## On the ionisation energy, electron affinity and minimum direct gap of films with (10-10) faces

For 15 films with (10-10) faces, the ionisation energy, electron affinity and minimum direct gap were calculated with PBEsol in GPAW, and the results are collected in the following table.

| crystal | crystal structure | film | ionisation energy (eV) | electron affinity (eV) | minimum direct gap (eV) |
|---|---|---|---|---|---|
| InAs(10-10) | wurtzite | 18.7 Å | 4.8 | 4.6 | 0.29 |
| InSb(10-10) | wurtzite | 15.9 Å | 4.5 | 4.1 | 0.39 |
| SiGe(10-10) | wurtzite | 13.6 Å, H-capped | 4.3 | 3.7 | 0.62 |
| CdSe(10-10) | wurtzite | 11.2 Å | 5.7 | 4.6 | 1.12 |
| SiGe2Sn(10-10) | P6_3mc | 3.6 Å, H-capped | 4.8 | 3.6 | 1.17 |
| MgZn5O6(10-10) | P31m | 14.6 Å | 6.3 | 4.9 | 1.37 |
| ScAlN2(10-10) | R-3m | 3.5 Å | 4.4 | 2.7 | 1.85 |
| GaInS3(10-10) | R32 | 5.5 Å | 6.4 | 4.5 | 1.94 |
| AlSb(10-10) | wurtzite | 3.8 Å | 5.1 | 3.2 | 2.09 |
| ZnS(10-10) | wurtzite | 9.8 Å | 6.0 | 3.7 | 2.27 |
| LiAgCl2(10-10) | R-3m | 5.4 Å | 6.0 | 3.5 | 2.47 |
| MgSe(10-10) | wurtzite | 14.6 Å | 6.2 | 3.7 | 2.55 |
| NaLi2H3(10-10) | P-3m1 | 13.1 Å | 4.1 | 1.3 | 2.78 |
| CsMgCl3(10-10) | P6_3/mmc | 18.7 Å | 6.2 | 1.1 | 5.17 |
| K2GeF6(10-10) | P-3m1 | 9.7 Å | 7.4 | 1.3 | 6.06 |

The minimum direct gap ranges from 0.29 eV for InAs(10-10) to 6.06 eV for K2GeF6(10-10). A tendency is seen for the electron affinity to decrease as the minimum direct gap increases: crystals with a larger minimum direct gap mostly show a smaller electron affinity. Comparison of MgSe(10-10) with ScAlN2(10-10) shows a departure from this pattern. The minimum direct gap of MgSe(10-10) is larger (2.55 eV compared with 1.85 eV), whereas its electron affinity is larger (3.7 eV compared with 2.7 eV). Of the crystals listed, 3 contain indium. Their mean minimum direct gap is 0.87 eV, against 2.46 eV for the others.